Calculations with r2SCAN+rVV10 in VASP 6.6.1 gave the densities of the 9 crystals that contain lithium in this table. The mean atomic mass needs no calculation of the crystal. The formula gives it.

| crystal | structure | mean atomic mass (u) | density (g/cm³) |
|---|---|---|---|
| Li2O | antifluorite | 10 | 2.1 |
| LiCl | rock salt | 21 | 2.2 |
| LiF | zinc blende | 13 | 2.2 |
| LiF | rock salt | 13 | 2.8 |
| Li2TlH3 | R-3m | 37 | 3.2 |
| LiF | CsCl type | 13 | 2.8 |
| LiH3O2 | P-3m1 | 7 | 1.9 |
| LiHF2 | R-3m | 11 | 2.4 |
| LiH | rock salt | 4 | 0.8 |

- Crystals with a higher mean atomic mass mostly have a higher density.
- The tendency does not hold for LiCl against LiF (rock salt). With a mean atomic mass of 21 u against 13 u, LiCl still has a density of 2.2 g/cm³, which is lower than the 2.8 g/cm³ of LiF (rock salt).
- Although LiCl has heavier atoms than LiF (rock salt), its volume per atom is 16.15 Å³ against 7.80 Å³. As density is mean atomic mass over volume per atom, this makes LiCl the less dense.
- Of these, Li2TlH3 has the highest density (3.2 g/cm³) and LiH the lowest density (0.8 g/cm³).